## Density, band gap, effective electron mass and effective hole mass computed for crystals of space group Pm that contain phosphorus

For 13 crystals of space group Pm that contain phosphorus, density, band gap, effective electron mass and effective hole mass were calculated with r2SCAN using VASP 6.6.1 and are tabulated below.

| crystal | density (g/cm³) | band gap (eV) | electron mass (mₑ) | hole mass (mₑ) |
|---|---|---|---|---|
| ScAl2GaP4 | 2.79 | 1.8 | 0.383 | 0.8 |
| Al3Ga2InP6 | 3.40 | 1.8 | 0.349 | 0.3 |
| Al4In2As5P | 4.26 | 1.6 | 0.318 | 0.2 |
| Al5InAs5P | 3.89 | 1.5 | 0.317 | 0.3 |
| Al4PN3 | 3.02 | 1.1 | 0.265 | 0.4 |
| Ag6AsPS8 | 4.77 | 1.1 | 0.244 | 0.9 |
| Al8Sb3As2P3 | 3.53 | 1.0 | 0.296 | 0.3 |
| Al6Sb5P | 3.98 | 0.9 | 0.221 | 0.2 |
| Al6Sb4AsP | 3.91 | 0.9 | 0.217 | 0.2 |
| Al2In2SbAsP2 | 4.37 | 0.8 | 0.129 | 0.2 |
| Al7InSb3As2P3 | 3.81 | 0.8 | 0.299 | 0.3 |
| Al2GaIn2B3P8 | 3.66 | 0.7 | 0.485 | 0.3 |
| Ga8Sb2As3P3 | 5.01 | 0.5 | 0.070 | 0.1 |

On the whole, the density is lower where the effective electron mass is larger. The trend does not hold for Al4In2As5P and Al4PN3. Al4In2As5P has the larger effective electron mass, 0.318 mₑ against 0.265 mₑ, but its density is higher, 4.26 g/cm³ against 3.02 g/cm³.